**Results for crystals of three elements: maximum atomic spin moment and band gap**

The following 11 crystals of three elements were calculated with HSE03. The program was VASP 6.6.1. The table shows their maximum atomic spin moment and band gap. Before these calculations, all structures were relaxed with r2SCAN. The column for mean atomic mass is taken from the formula alone, not from the calculations.

| crystal | structure | mean atomic mass (u) | max. spin moment of an atom (μB) | band gap (eV) |
|---|---|---|---|---|
| K2IrF6 | P-3m1 | 43 | 0.79 | 1.6 |
| Mn3BeSe4 | P-43m | 61 | 4.52 | 1.9 |
| BiFeO3 | R3c | 63 | 4.22 | 2.5 |
| Y3TiO6 | P-62m | 41 | 0.73 | 0.0 |
| TiMnO3 | R-3 | 30 | 4.52 | 3.1 |
| Zn2Co3O8 | P6_3mc | 34 | 0.79 | 1.5 |
| MnBe3Se4 | P-43m | 50 | 4.43 | 2.5 |
| CrAgS2 | R3m | 56 | 3.11 | 1.5 |
| CsCoCl3 | P6_3/mmc | 60 | 2.67 | 2.9 |
| FePdTe2 | P-3m1 | 104 | 3.26 | 0.0 |
| ZrMnO3 | R-3 | 39 | 4.56 | 4.3 |

- The maximum atomic spin moment and the band gap tend to rise together. Where the maximum atomic spin moment is larger, the band gap is mostly larger too.
- Not every pair follows this. FePdTe2 has a maximum atomic spin moment of 3.26 μB, and K2IrF6 one of 0.79 μB. The band gap of FePdTe2 is smaller, however, at 0.0 eV compared with 1.6 eV.
- In maximum atomic spin moment, Mn3BeSe4 and ZrMnO3 are nearly alike, at 4.52 μB and 4.56 μB. In band gap they differ clearly, at 1.9 eV and 4.3 eV.
- We may divide the table into two groups. The 4 crystals that contain manganese have a mean maximum atomic spin moment of 4.51 μB. The others have one of 2.22 μB.
- The maximum atomic spin moment reaches its maximum for ZrMnO3 and its minimum for Y3TiO6. The two values are 4.56 μB and 0.73 μB.